### The band gaps of crystals that contain oxygen

Using GPAW and the LDA method, we computed the band gaps for 9 crystals that contain oxygen, and the table gathers them in one place. The atomic positions and cell shapes come from an earlier relaxation with r2SCAN, a different method from the one used for the values themselves. The mean atomic mass was not computed in the calculations but derived from the formula. As a rule, LDA underestimates band gaps compared with measurement.

| crystal | structure | mean atomic mass (u) | band gap (eV) |
|---|---|---|---|
| SiO2 | P4_2/mnm | 20.03 | 5.5 |
| Li3NbO4 | Pnma | 22.22 | 5.1 |
| LuYSi2O7 | C2/c | 39.28 | 4.6 |
| Ti2GeSnO8 | P3 | 34.59 | 3.5 |
| TaVO5 | P2_1/m | 44.56 | 1.5 |
| SrCaSn2O6 | P4/mmm | 46.11 | 1.4 |
| ZnIn2GeO6 | P-6m2 | 46.36 | 0.0 |
| Ba2AlOsO6 | Fm-3m | 58.79 | 0.0 |
| BaSrZrNbO6 | F-43m | 50.51 | 0.0 |

As a rule of thumb, the mean atomic mass runs against the band gap here. A crystal whose band gap is larger mostly has a mean atomic mass that is lower. One exception is LuYSi2O7. Its band gap of 4.6 eV is larger than the 3.5 eV of Ti2GeSnO8, but its mean atomic mass, at 39.28 u, is higher than that of Ti2GeSnO8, at 34.59 u.